For 14 crystals that contain nitrogen, I calculated the band gaps with PBEsol as implemented in PySCF. The results are collected in the following table. The structures used here are those obtained from an earlier relaxation with LDA. I derived the mean atomic mass from the chemical formula, not from the calculations.

| crystal | band gap (eV) | mean atomic mass (u) |
|---|---|---|
| AlN (wurtzite) | 4.47 | 20 |
| GaAl3N4 (P3m1) | 3.51 | 26 |
| Si3N4 (Fd-3m) | 3.29 | 20 |
| Ge3N4 (Fd-3m) | 2.15 | 39 |
| ScAlInN3 (P3m1) | 1.61 | 38 |
| ScInN2 (P3m1) | 1.53 | 47 |
| InAlN2 (P3m1) | 1.04 | 42 |
| LuInN2 (P3m1) | 0.83 | 79 |
| YInN2 (P3m1) | 0.53 | 58 |
| Zr3N4 (Fd-3m) | 0.41 | 47 |
| GaInN2 (P3m1) | 0.38 | 53 |
| NbN (wurtzite) | 0.00 | 53 |
| NbN (WC type) | 0.00 | 53 |
| NbN (zinc blende) | 0.00 | 53 |

Averaged over the 3 crystals that contain niobium, the band gap is 0.00 eV. For the remaining crystals, the mean is 1.80 eV. Crystals with a larger band gap tend to have a lower mean atomic mass, although the trend is not without exceptions.

For LuInN2 and NbN (wurtzite), the trend is reversed: LuInN2 has the larger band gap of the two (0.83 eV and 0.00 eV), but the mean atomic mass of LuInN2 (79 u) is higher than that of NbN (wurtzite) (53 u). A similar departure occurs for YInN2 relative to NbN (WC type): the band gap is larger for YInN2 (0.53 eV versus 0.00 eV), but the mean atomic mass is higher for YInN2 (58 u versus 53 u).